Results for crystals of three elements: minimum direct gaps

The table lists the minimum direct gaps of 11 crystals of three elements, as calculated with BLYP in Quantum ESPRESSO. All calculations use crystal structures that had previously been relaxed with PBEsol. The mean atomic mass is not a result of the calculations, but follows directly from the formula.

| crystal | mean atomic mass (u) | minimum direct gap (eV) |
|---|---|---|
| BAsO4 (I-4) | 25 | 5.030 |
| NaBiF6 (R-3) | 43 | 3.108 |
| ScGaO3 (Cm) | 33 | 3.021 |
| ScGaN2 (R-3m) | 36 | 2.902 |
| MgBe3Te4 (P-43m) | 70 | 2.265 |
| TaAgO3 (R-3c) | 67 | 2.000 |
| MgZn3Te4 (P-43m) | 91 | 1.395 |
| CdSnO3 (R-3) | 56 | 1.263 |
| Ba2PCl (R-3m) | 85 | 1.158 |
| GaAlAs2 (P3m1) | 62 | 0.805 |
| NaTaSe3 (R3c) | 88 | 0.682 |

The mean atomic mass broadly runs against the minimum direct gap: where the minimum direct gap is larger, the mean atomic mass is mostly lower. The tendency does not hold for every pair. For MgBe3Te4, the minimum direct gap is larger than for CdSnO3 (2.265 eV and 1.263 eV), but the mean atomic mass is higher (70 u and 56 u). Similarly, MgZn3Te4 and GaAlAs2 do not conform. The minimum direct gap of MgZn3Te4, 1.395 eV, is larger than the 0.805 eV of GaAlAs2. Even so, the mean atomic mass of MgZn3Te4 (91 u) is higher than that of GaAlAs2 (62 u). The minimum direct gap is largest for BAsO4, at 5.030 eV, and smallest for NaTaSe3, at 0.682 eV.